### Crystals that contain bismuth, with calculated formation energy, maximum zone-centre phonon frequency without LO shift and Debye temperature

This page collects calculated values of formation energy, maximum zone-centre phonon frequency without LO shift and Debye temperature for 12 crystals that contain bismuth. All calculations were carried out in the unnamed plane-wave code with PBEsol.

```
crystal             formation energy (eV/atom)  max. phonon at Γ, no LO shift (cm⁻¹)  elastic Debye temperature (K)
CaBiAsO6 (P312)                        -1.6092                                 639.1                          407.0
Sc2BiF9 (Cmmm)                         -3.3952                                 600.9                          381.6
AlGa3Bi2As2 (Cmm2)                     -0.0788                                 318.2                          237.0
Th2BiN2 (I4/mmm)                       -1.5655                                 547.1                          233.6
AlGaBiAs (P3m1)                        -0.0804                                 341.3                          230.0
Cd2Ag3BiO6 (C2/m)                      -0.6900                                 555.8                          227.3
LiBiPCl (Pmn2_1)                       -0.8116                                 306.8                          222.8
In2BiSbTe4 (C2/m)                      -0.2019                                 122.5                          197.7
MgSn2Bi2 (R-3m)                        -0.0377                                 156.0                          170.2
Ga2In2Bi3As (Pmm2)                      0.0224                                 200.5                          168.2
LiIn2BiSe2 (I-4m2)                     -0.4809                                 350.4                          164.5
GaIn2Bi3 (Imm2)                         0.0595                                 170.5                          149.2
```

The formation energies and Debye temperatures broadly run against each other: where the formation energy is higher, the Debye temperature is mostly lower. AlGa3Bi2As2 and LiBiPCl run counter to this tendency. AlGa3Bi2As2 has the higher formation energy of the two, -0.0788 eV/atom against -0.8116 eV/atom, but a higher Debye temperature, 237.0 K against 222.8 K.

The Debye temperature is highest for CaBiAsO6 and lowest for GaIn2Bi3, with values of 407.0 K and 149.2 K respectively. Averaged over the 4 crystals that contain indium, the Debye temperature is 169.9 K. The remaining crystals average 263.7 K. Calculations of this kind do not show whether all of these crystals can be made, and some of them exist only on paper.